# Computed density, longitudinal speed of sound and transverse speed of sound for crystals with the zinc-blende structure

Calculations with PBE+D3(BJ), run in VASP, provide the density, longitudinal speed of sound and transverse speed of sound of the 11 crystals with the zinc-blende structure below.

| crystal | density (g/cm³) | longitudinal speed of sound (km/s) | transverse speed of sound (km/s) |
|---|---|---|---|
| CdSe | 5.54 | 3.515 | 1.6 |
| GaSb | 5.51 | 4.024 | 2.3 |
| CdS | 4.76 | 4.111 | 1.8 |
| ZnSe | 5.28 | 4.343 | 2.3 |
| InP | 4.73 | 4.757 | 2.6 |
| GaAs | 5.24 | 4.858 | 2.8 |
| InN | 6.78 | 5.362 | 2.7 |
| ZnO | 5.57 | 5.778 | 2.6 |
| GaP | 4.14 | 6.091 | 3.6 |
| MgS | 2.11 | 6.363 | 3.0 |
| GaN | 6.03 | 7.255 | 4.2 |

In these crystals, the transverse speed of sound does not follow the density in any clear way. The density ranges from 2.11 g/cm³ for MgS to 6.78 g/cm³ for InN.